# Computed maximum zone-centre phonon frequency without LO shift and lattice parameter a for a set of crystals of space group P-4m2

We calculated the maximum zone-centre phonon frequency without LO shift and lattice parameter a of 7 crystals of space group P-4m2 with PBE+D4, using VASP, and the results are collected in the following table.

| crystal | max. phonon at Γ, no LO shift (cm⁻¹) | a (Å) |
|---|---|---|
| Hg2TeSe | 149.1 | 4.5147 |
| InAlSb2 | 311.4 | 4.4850 |
| Cd2TeSe | 170.8 | 4.4780 |
| Zn2TeSe | 196.0 | 4.1654 |
| InBP2 | 643.2 | 3.5511 |
| B2SbAs | 681.7 | 3.5296 |
| GaInN2 | 611.6 | 3.3451 |

The lattice parameter a ranges from 3.3451 Å for GaInN2 to 4.5147 Å for Hg2TeSe. Crystals with a larger lattice parameter a tend to have a lower maximum zone-centre phonon frequency without LO shift. An exception is InAlSb2: its lattice parameter a (4.4850 Å) is larger than that of Cd2TeSe (4.4780 Å), yet its maximum zone-centre phonon frequency without LO shift (311.4 cm⁻¹) is higher than that of Cd2TeSe (170.8 cm⁻¹). For the 3 crystals that contain selenium, the mean lattice parameter a amounts to 4.3860 Å. The remaining crystals average 3.7277 Å. In the series Zn2TeSe 4.1654 Å, Cd2TeSe 4.4780 Å, Hg2TeSe 4.5147 Å, the lattice parameter a increases consistently as one element moves down its group.